### Computed minimum direct gaps across crystals of space group P6_3/mmc

Using FLEUR with revPBE, we obtained the minimum direct gaps of 6 crystals of space group P6_3/mmc, listed below. The geometries used here come from earlier relaxations with PBEsol. The mean atomic mass comes from the formula alone and needs no calculation.

| crystal | mean atomic mass (u) | minimum direct gap (eV) |
|---|---|---|
| InCuO2 | 53 | 0.792 |
| PbTe | 167 | 1.124 |
| Cs2Pt | 154 | 1.909 |
| LiInO2 | 38 | 2.106 |
| AlN | 20 | 3.451 |
| LaScO3 | 46 | 3.498 |

- In this set, the minimum direct gap spans 0.792 eV (InCuO2) to 3.498 eV (LaScO3).
- As a general tendency, the minimum direct gap is smaller in crystals whose mean atomic mass is higher.
- An exception appears for PbTe and InCuO2, where PbTe has the higher mean atomic mass (167 u against 53 u) but a larger minimum direct gap (1.124 eV against 0.792 eV).